Calculated values of elastic constant C11 and elastic constant C12 follow for 14 crystals that contain tungsten. Method: PBE. Program: CP2K 2026.2.

| crystal | structure | C11 (GPa) | C12 (GPa) |
|---|---|---|---|
| NiW3 | Fm-3m | 278.39 | 261.7 |
| WC | WC type | 718.91 | 234.3 |
| W2MoN3 | P-6m2 | 631.09 | 189.9 |
| Ta3W | P4/mmm | 316.64 | 168.6 |
| TaAl6W | P4/mmm | 145.31 | 133.1 |
| Ta3WC4 | Pm-3m | 773.25 | 120.6 |
| WSn2 | P6_422 | 194.35 | 69.3 |
| WPb2 | P6_422 | 111.56 | 64.9 |
| WS2 | Fd-3m | 139.34 | 47.5 |
| WS3 | P6/mmm | 156.54 | 36.9 |
| WS3 | ReO3 type | 227.68 | 34.8 |
| K2WCl6 | Fm-3m | 19.43 | 10.3 |
| Rb2WCl6 | Fm-3m | 16.64 | 8.3 |
| Cs2WCl6 | Fm-3m | 13.07 | 6.3 |

The tendency is for the elastic constant C11 to be higher in crystals whose elastic constant C12 is higher. NiW3 and Ta3WC4 are an exception. The elastic constant C12 of NiW3, 261.7 GPa, exceeds that of Ta3WC4, 120.6 GPa, yet the elastic constant C11 of NiW3 is lower: 278.39 GPa against 773.25 GPa. In the series K2WCl6 19.43 GPa, Rb2WCl6 16.64 GPa, Cs2WCl6 13.07 GPa, one element moves down a group and the elastic constant C11 falls at each step.